The table lists longitudinal speed of sound and volume per atom for 18 crystals of three elements. All values were calculated with optB86b-vdW in VASP.

| crystal | structure | longitudinal speed of sound (km/s) | volume per atom (Å³) |
|---|---|---|---|
| In4PN3 | P-43m | 5.1 | 18.046 |
| GaAgTe2 | P-4m2 | 3.3 | 30.774 |
| YScN2 | P4/mmm | 8.4 | 13.029 |
| ZrTaC2 | P4/mmm | 7.3 | 11.932 |
| ScAl3N4 | P-43m | 9.4 | 11.494 |
| GaAgSe2 | P-4m2 | 3.7 | 25.006 |
| Sc2InN3 | P-3m1 | 7.9 | 11.823 |
| ScAlN2 | P-4m2 | 8.6 | 12.435 |
| Sc4Al3Ru | Im-3m | 6.5 | 18.246 |
| Sc3AlN4 | P-43m | 8.1 | 13.410 |
| Al4PN3 | P-43m | 9.5 | 12.731 |
| Pb2SeS | R-3m | 3.5 | 27.655 |
| ZrRu3C | Pm-3m | 7.0 | 13.521 |
| Sc2AlN3 | P-3m1 | 10.0 | 10.357 |
| TaMoC2 | P4/mmm | 7.2 | 10.745 |
| AlRu2Si | P4/mmm | 7.0 | 12.892 |
| MgZnO2 | P3m1 | 6.7 | 12.031 |
| Ru3GaC | Pm-3m | 6.6 | 12.841 |

Where the longitudinal speed of sound is higher, the volume per atom is mostly smaller. Sc3AlN4 and MgZnO2 break the trend. The longitudinal speed of sound is higher for Sc3AlN4 (8.1 km/s) than for MgZnO2 (6.7 km/s). The volume per atom is larger for Sc3AlN4 (13.410 Å³) than for MgZnO2 (12.031 Å³).

3 crystals contain gallium. Their mean longitudinal speed of sound is 4.5 km/s. For the others it is 7.5 km/s. Sc2AlN3 has the highest longitudinal speed of sound in the table, 10.0 km/s. The lowest longitudinal speed of sound belongs to GaAgTe2, with 3.3 km/s.